Calculated density, mean nearest-neighbour distance and formation energy for crystals of space group C2/m

The table lists density, mean nearest-neighbour distance and formation energy for 8 crystals of space group C2/m. I calculated every value with PET-OMat-S+D3(BJ), running UPET 0.3.1.

```
crystal     density (g/cm³)  mean nearest-neighbour distance (Å)  formation energy (eV/atom)
Bi4AsTe4Cl            7.705                                 3.03                       -0.26
Bi4Sb2Te9             7.395                                 3.06                       -0.19
NbBiI8                5.615                                 2.85                       -0.70
Y3Sc4N7               5.132                                 2.28                       -2.00
HfSn2S6               5.017                                 2.56                       -0.90
NbBiBr8               4.807                                 2.61                       -1.00
NbBiCl8               3.421                                 2.44                       -1.32
GaCl3                 3.136                                 2.39                       -1.37
```

In terms of formation energy, the range runs from -2.00 eV/atom for Y3Sc4N7 up to -0.19 eV/atom for Bi4Sb2Te9. Broadly speaking, a crystal with a higher formation energy also has a larger mean nearest-neighbour distance, but the pattern is not strict. HfSn2S6 doesn't follow this. Its formation energy is higher than that of NbBiBr8 (-0.90 eV/atom against -1.00 eV/atom), yet its mean nearest-neighbour distance, 2.56 Å, is smaller than the 2.61 Å of NbBiBr8. Down the group, the formation energy increases step by step: NbBiCl8 -1.32 eV/atom, NbBiBr8 -1.00 eV/atom, NbBiI8 -0.70 eV/atom. Taking the 5 crystals that contain bismuth, the mean formation energy is -0.69 eV/atom, against -1.42 eV/atom for the rest.